**Table of density and elastic constant C44 for crystals that contain aluminium**

Below are the density and elastic constant C44 of 8 crystals that contain aluminium. These were computed, not measured. We used HISS as run in the unnamed plane-wave code.

| crystal | structure | density (g/cm³) | C44 (GPa) |
|---|---|---|---|
| NaZn2AlTe4 | I-42m | 4.6 | 19 |
| Zn2AlAgTe4 | I-42m | 5.5 | 31 |
| Zn2AlAuTe4 | I-42m | 6.2 | 34 |
| Al2Co | antifluorite | 4.4 | 48 |
| Y3AlO | Pm-3m | 4.9 | 58 |
| TiAlAg2 | P4/mmm | 7.1 | 72 |
| Al2CuIr | Heusler | 9.7 | 118 |
| TiAlPt2 | P4/mmm | 13.3 | 118 |

Among the crystals that contain tellurium, 3 in all, the elastic constant C44 averaged 28 GPa. The remaining crystals averaged 83 GPa. Density and elastic constant C44 tended to rise together. A higher density usually came with a higher elastic constant C44. An exception appeared with Zn2AlAgTe4. Its density of 5.5 g/cm³ exceeded the 4.4 g/cm³ of Al2Co. Its elastic constant C44 of 31 GPa was nonetheless lower than that of Al2Co, which was 48 GPa. Likewise, Zn2AlAuTe4 did not follow the pattern when set against Y3AlO. Its density was higher: 6.2 g/cm³ compared with 4.9 g/cm³. Its elastic constant C44 was nevertheless lower: 34 GPa compared with 58 GPa.